Results of a calculation of density of states near the Fermi level and work function for sheets that contain bromine

The table below lists the density of states near the Fermi level and work function of 6 sheets that contain bromine, all of which were calculated with LDA in GPAW 26.7.0. The geometries entering the calculations had been obtained earlier by relaxation with PBE+D3(BJ).

| crystal | form | DOS within 0.2 eV of the Fermi level (states/eV per atom) | work function (eV) |
|---|---|---|---|
| TiPBr | 2 layers | 0.199 | 5.6 |
| ZrHfAs2Br2 | single layer | 0.227 | 5.1 |
| YCBr | 2 layers | 0.268 | 4.9 |
| Sb4As3Br3 | 2 layers | 0.142 | 4.9 |
| ZrTiBr2 | 2 layers | 0.603 | 4.3 |
| LaBr2 | single layer | 1.466 | 4.3 |

The work function and the density of states near the Fermi level broadly move in opposite directions, so that crystals whose work function is larger usually have a lower density of states near the Fermi level. One pair that departs from this trend is ZrHfAs2Br2 and Sb4As3Br3. Although the work function of ZrHfAs2Br2 is larger (5.1 eV compared with 4.9 eV), its density of states near the Fermi level of 0.227 states/eV per atom is higher than the 0.142 states/eV per atom found for Sb4As3Br3.